Calculations with r2SCAN in the unnamed code gave the mean nearest-neighbour distance and band gap of 10 crystals of space group I4mm that contain lead shown in the table.

```
crystal,mean nearest-neighbour distance (Å),band gap (eV)
NbAlPb2O6,2.099,2.95
ZrSnPb2O6,2.140,2.81
BaTa2Al2Pb3O12,2.096,2.05
BaNb2Al2Pb3O12,2.094,1.40
SnPb3O4,2.243,1.35
LaNi2SiPb,2.519,0.00
BaAl2Pb3Bi2O12,2.121,0.00
BaCu4Pb3Te8,2.755,0.00
Ba3Cu4PbTe8,2.798,0.00
La4Sn3PbO4,2.634,0.00
```

Crystals with a larger band gap tend to have a smaller mean nearest-neighbour distance. NbAlPb2O6 departs from the tendency relative to BaNb2Al2Pb3O12: band gap 2.95 eV against 1.40 eV, mean nearest-neighbour distance 2.099 Å against 2.094 Å. Its mean nearest-neighbour distance is thus larger although its band gap is larger. For the 7 entries that contain oxygen, the mean band gap is 1.51 eV. It is 0.00 eV for all other entries.